### Gap between filled and empty levels and maximum atomic spin moment for a set of point defects in crystals that contain lithium

For this exercise I calculated the gap between filled and empty levels and maximum atomic spin moment of 8 point defects in crystals that contain lithium with r2SCAN, running VASP 6.6.1, and collected the results in the table below.

\begin{tabular}{lrrrr}
\hline
crystal & crystal structure & defect & gap between filled and empty levels (eV) & max. spin moment of an atom (μB) \\
\hline
Li8TeS3 & Pm-3m & As-doped, cell of 48 atoms & 0.000 & 0.30 \\
LiAuF6 & R-3 & Ni-doped, cell of 32 atoms & 0.022 & 0.38 \\
Li3AlH6 & R-3 & Ge-doped, cell of 40 atoms & 0.060 & 0.24 \\
Li4Nb3Mn3Te2O16 & Cm & Mn-on-Li antisite (site 4 of 4), cell of 28 atoms & 0.271 & 4.49 \\
Li2S & antifluorite & Cd-doped, cell of 48 atoms & 0.522 & 0.23 \\
LiSiBO4 & I-4 & Sn-doped, cell of 35 atoms & 0.528 & 0.28 \\
Li2GeO3 & Cmc2\_1 & Al-doped, cell of 36 atoms & 0.626 & 0.38 \\
NaLiNb2O6 & R3 & N-doped, cell of 40 atoms & 1.032 & 0.55 \\
\hline
\end{tabular}

Sorting the table by maximum atomic spin moment does not bring the gap between filled and empty levels values into any recognizable order. The largest maximum atomic spin moment in the table belongs to the Mn-on-Li antisite in Li4Nb3Mn3Te2O16 (4.49 μB), the smallest to Cd-doped Li2S (0.23 μB).